## Calculated bulk modulus and elastic constant C11 for crystals of three elements

The table lists the bulk modulus and elastic constant C11 of 16 crystals of three elements, calculated with SevenNet-0 in SevenNet.

| crystal | structure | bulk modulus (GPa) | C11 (GPa) |
|---|---|---|---|
| Zr5Hf2N7 | R-3m | 266.4 | 392 |
| ZrVN2 | P-6m2 | 270.5 | 385 |
| AlGaO3 | R3 | 178.9 | 374 |
| ScGaN2 | R-3m | 206.5 | 354 |
| Co2CuAg | P-6m2 | 145.2 | 253 |
| GaFeCo2 | Heusler | 172.1 | 210 |
| Zr2InC | P6_3/mmc | 119.6 | 172 |
| In2FeO4 | spinel | 126.7 | 163 |
| MnNi2Sb | P6_3/mmc | 118.7 | 150 |
| Zn4CuRu | P6/mmm | 114.7 | 149 |
| Zr6TiTe2 | P-62m | 86.2 | 133 |
| Al4AsP3 | P-43m | 86.3 | 118 |
| Ca4OF6 | P4_2/nmc | 74.5 | 118 |
| Ce2ZrS6 | P-3m1 | 79.8 | 109 |
| Ca3GeAs | Pm-3m | 31.4 | 78 |
| Si2Sn2C | R3m | 57.3 | 66 |

Zr5Hf2N7 has the highest elastic constant C11 in the table (392 GPa). The lowest belongs to Si2Sn2C (66 GPa). As a rule, the bulk modulus is higher where the elastic constant C11 is higher, with some exceptions. One exception is Zr5Hf2N7. It has a higher elastic constant C11 than ZrVN2, 392 GPa against 385 GPa, but a lower bulk modulus, 266.4 GPa against 270.5 GPa.